# Computed lattice parameter a and product of resistivity and mean free path for a set of crystals of the Cu3Au type

The following table gives the lattice parameter a and product of resistivity and mean free path of 8 crystals of the Cu3Au type, as calculated in GPAW with PBEsol.

```
crystal   a (Å)  resistivity × mean free path (×10⁻¹⁶ Ω m²)
Pt3Rh    3.8877                                         3.6
Rh3Ir    3.8000                                         3.6
ZrRu3    3.9074                                         5.3
NbW3     4.0384                                         4.6
AgRh3    3.8569                                         4.8
LuAl3    4.1512                                        12.4
Al3In    4.2000                                         5.6
AgW3     3.9689                                         8.1
```

Of the crystals in the table, Al3In has the largest lattice parameter a, at 4.2000 Å, and Rh3Ir has the smallest, at 3.8000 Å. The product of resistivity and mean free path and the lattice parameter a mostly move in the same direction. A crystal with a larger product of resistivity and mean free path usually also has a larger lattice parameter a. Compare ZrRu3 and NbW3: the product of resistivity and mean free path is larger for ZrRu3 (5.3 ×10⁻¹⁶ Ω m² as opposed to 4.6 ×10⁻¹⁶ Ω m²), yet the lattice parameter a of ZrRu3 is smaller, at 3.9074 Å against 4.0384 Å. The 3 crystals that contain rhodium have a mean lattice parameter a of 3.8482 Å. For the others, the mean is 4.0532 Å.